Recorded below are the density of states near the Fermi level and density of states at the Fermi level of 7 crystals of two elements. Every value was calculated with LDA (VWN) using FLEUR MaX-R8.1. Structural relaxation preceded these calculations and was done with PBE+D3(BJ).

```
crystal  structure  DOS within 0.2 eV of the Fermi level (states/eV per atom)  DOS at the Fermi level (states/eV per atom)
VS2      CdI2 type                                                      0.682                                         0.68
YCl           R-3m                                                      1.571                                         1.99
InS       P6_3/mmc                                                      0.483                                         0.55
TiS2     CdI2 type                                                      0.207                                         0.20
TaS2          R-3m                                                      0.487                                         0.50
InS      NiAs type                                                      0.336                                         0.32
PtSe2    CdI2 type                                                      0.258                                         0.27
```

The highest density of states near the Fermi level belongs to YCl (1.571 states/eV per atom) and the lowest to TiS2 (0.207 states/eV per atom). On the whole, the density of states near the Fermi level is higher where the density of states at the Fermi level is higher. A departure from this is found for InS (P6_3/mmc) and TaS2. Although the density of states at the Fermi level of InS (P6_3/mmc) is higher (0.55 states/eV per atom versus 0.50 states/eV per atom), its density of states near the Fermi level is lower (0.483 states/eV per atom versus 0.487 states/eV per atom).